Table contents: distance to the site's neighbours and change in volume per atom of 10 nitrogen-doped crystals that contain arsenic, from GFN1-xTB calculations performed with tblite 0.8.0.

| crystal | crystal structure | defect | mean distance to neighbours (Å) | change in volume (%) |
|---|---|---|---|---|
| Al4SbAs2P | P-42m | N-doped, cell of 64 atoms | 2.0238 | -1.51 |
| Al3As2P | I-4m2 | N-doped, cell of 30 atoms | 2.0419 | -3.70 |
| Al4As3P | Amm2 | N-doped, cell of 32 atoms | 2.0464 | -3.39 |
| Al2AsP | P-4m2 | N-doped, cell of 32 atoms | 2.0527 | -3.30 |
| AlGa2AsP2 | Imm2 | N-doped, cell of 30 atoms | 2.1238 | -3.35 |
| AlGa2As2P | Pm | N-doped, cell of 24 atoms | 2.1568 | -4.00 |
| AlGa7As8 | Pm | N-doped, cell of 32 atoms | 2.1717 | -3.64 |
| Ga3InAs2P2 | R3m | N-doped, cell of 32 atoms | 2.2489 | -2.79 |
| InAs | zinc blende | N-doped, cell of 32 atoms | 2.2661 | -3.76 |
| In4AsP3 | P-43m | N-doped, cell of 32 atoms | 2.3060 | -2.92 |

The data give no consistent trend linking distance to the site's neighbours to change in volume per atom. The largest change in volume per atom is found for N-doped Al4SbAs2P, the smallest change in volume per atom for N-doped AlGa2As2P.